**Table of mean nearest-neighbour distance, density and band gap: crystals that contain bismuth**

Logged here are 6 crystals that contain bismuth with their mean nearest-neighbour distance, density and band gap, computed at the SCAN level using GPAW 26.7.0. No calculation was needed for the mean atomic mass, which is fixed by the formula.

\begin{tabular}{lrrrr}
\hline
crystal & mean atomic mass (u) & mean nearest-neighbour distance (Å) & density (g/cm³) & band gap (eV) \\
\hline
Cs3Bi (Fm-3m) & 152 & 4.0371 & 4.98 & 0.69 \\
Rb3Bi (Fm-3m) & 116 & 3.8841 & 4.28 & 0.45 \\
K3Bi (Fm-3m) & 82 & 3.6950 & 3.49 & 0.69 \\
KNa2Bi (Heusler) & 74 & 3.3990 & 4.04 & 0.37 \\
YBi (rock salt) & 149 & 3.1391 & 8.00 & 0.00 \\
PtBi (NiAs type) & 202 & 2.7942 & 15.05 & 0.00 \\
\hline
\end{tabular}

There is a general tendency in the table for a larger mean nearest-neighbour distance to go with a larger band gap, although it does not hold for every pair. It does not hold for Rb3Bi against K3Bi: mean nearest-neighbour distance 3.8841 Å against 3.6950 Å, but band gap 0.45 eV against 0.69 eV, so the band gap of Rb3Bi is smaller.